Results for crystals that contain indium: mean nearest-neighbour distance, density and density of states near the Fermi level

Calculations with PBE, performed in GPAW, provide the mean nearest-neighbour distance, density and density of states near the Fermi level of the 11 crystals that contain indium tabulated below.

| crystal | mean nearest-neighbour distance (Å) | density (g/cm³) | DOS within 0.2 eV of the Fermi level (states/eV per atom) |
|---|---|---|---|
| InBi (CsCl type) | 3.3716 | 9.11 | 0.62 |
| YIn3 (Cu3Au type) | 3.2795 | 7.21 | 0.47 |
| InIrBi (half-Heusler) | 2.8448 | 12.09 | 0.46 |
| Zn3InAs2P (P-6m2) | 2.5093 | 5.43 | 0.45 |
| ZnIn3Pt2 (R3m) | 2.7105 | 10.35 | 0.43 |
| TaInS2 (P6_3/mmc) | 2.5846 | 6.96 | 0.38 |
| TaInS2 (P-6m2) | 2.5854 | 6.97 | 0.37 |
| InCd3 (Cu3Au type) | 3.2199 | 7.95 | 0.36 |
| Li4InAgSn2 (R-3m) | 2.8330 | 5.43 | 0.33 |
| TiIn3O6 (R3) | 2.0777 | 6.37 | 0.32 |
| InBP2 (C2/m) | 2.0574 | 4.53 | 0.24 |

Crystals with a larger mean nearest-neighbour distance tend to have a higher density of states near the Fermi level as well, although the relation is not strict. The trend does not hold for all pairs. The mean nearest-neighbour distance of InCd3 is larger than that of Zn3InAs2P (3.2199 Å against 2.5093 Å), but its density of states near the Fermi level is lower (0.36 states/eV per atom against 0.45 states/eV per atom). The comparison between Li4InAgSn2 and TaInS2 (P6_3/mmc) yields an additional exception, since Li4InAgSn2 combines the larger mean nearest-neighbour distance (2.8330 Å versus 2.5846 Å) with a density of states near the Fermi level that is lower than that of TaInS2 (P6_3/mmc) (0.33 states/eV per atom versus 0.38 states/eV per atom). The highest density of states near the Fermi level in the table belongs to InBi (0.62 states/eV per atom), whereas the lowest density of states near the Fermi level is found for InBP2 (0.24 states/eV per atom).